For 19 films that contain molybdenum, the work function and surface energy were calculated with PBE, using Quantum ESPRESSO 7.5, and are summarised in the table.

```json
[
  {"crystal": "PtMo(100)", "crystal structure": "Pmma", "film": "6.8 Å", "work function (eV)": 5.135, "surface energy (J/m²)": 2.331},
  {"crystal": "W2MoSi6(001)", "crystal structure": "Immm", "film": "14.5 Å", "work function (eV)": 4.933, "surface energy (J/m²)": 2.694},
  {"crystal": "WMoSi4(110)", "crystal structure": "Cmme", "film": "3.9 Å", "work function (eV)": 4.849, "surface energy (J/m²)": 2.440},
  {"crystal": "CoMoSi(100)", "crystal structure": "Pnma", "film": "12.1 Å", "work function (eV)": 4.795, "surface energy (J/m²)": 3.094},
  {"crystal": "Nb2WMo2(010)", "crystal structure": "Fmm2", "film": "6.8 Å", "work function (eV)": 4.675, "surface energy (J/m²)": 2.725},
  {"crystal": "MoO2(001)", "crystal structure": "P4_2/mnm", "film": "6.4 Å", "work function (eV)": 4.635, "surface energy (J/m²)": 0.986},
  {"crystal": "TiCo2MoSi2(100)", "crystal structure": "Pmn2_1", "film": "3.6 Å", "work function (eV)": 4.554, "surface energy (J/m²)": 2.604},
  {"crystal": "NbW2Mo3(010)", "crystal structure": "Cmm2", "film": "4.5 Å", "work function (eV)": 4.492, "surface energy (J/m²)": 2.778},
  {"crystal": "W2MoN3(10-10)", "crystal structure": "P-62m", "film": "4.3 Å", "work function (eV)": 4.479, "surface energy (J/m²)": 2.112},
  {"crystal": "VMo4(010)", "crystal structure": "Fmmm", "film": "4.4 Å", "work function (eV)": 4.470, "surface energy (J/m²)": 2.742},
  {"crystal": "AgMo4(010)", "crystal structure": "Fmmm", "film": "8.8 Å", "work function (eV)": 4.452, "surface energy (J/m²)": 2.154},
  {"crystal": "W2MoSi5Ge(010)", "crystal structure": "Cm", "film": "9.2 Å", "work function (eV)": 4.340, "surface energy (J/m²)": 2.119},
  {"crystal": "VMoN2(11-20)", "crystal structure": "P-6m2", "film": "5.6 Å", "work function (eV)": 4.312, "surface energy (J/m²)": 2.523},
  {"crystal": "HfMo(010)", "crystal structure": "Cmmm", "film": "7.4 Å", "work function (eV)": 4.272, "surface energy (J/m²)": 1.674},
  {"crystal": "RuMo(11-20)", "crystal structure": "WC type", "film": "6.9 Å", "work function (eV)": 4.134, "surface energy (J/m²)": 2.673},
  {"crystal": "CoMo2S4(100)", "crystal structure": "C2/m", "film": "11.3 Å", "work function (eV)": 3.830, "surface energy (J/m²)": 2.276},
  {"crystal": "WMoC(010)", "crystal structure": "P2_12_12", "film": "10.5 Å", "work function (eV)": 3.761, "surface energy (J/m²)": 3.305},
  {"crystal": "Mo2C(001)", "crystal structure": "Pbcn", "film": "10.4 Å", "work function (eV)": 3.685, "surface energy (J/m²)": 3.202},
  {"crystal": "TiMo(100)", "crystal structure": "Cmmm", "film": "6.3 Å", "work function (eV)": 3.660, "surface energy (J/m²)": 2.513}
]
```

For WMoC(010), a surface energy of 3.305 J/m² is obtained, the highest in the table. The lowest, 0.986 J/m², is obtained for MoO2(001). A clear connection between the surface energy and the work function is not apparent in these data.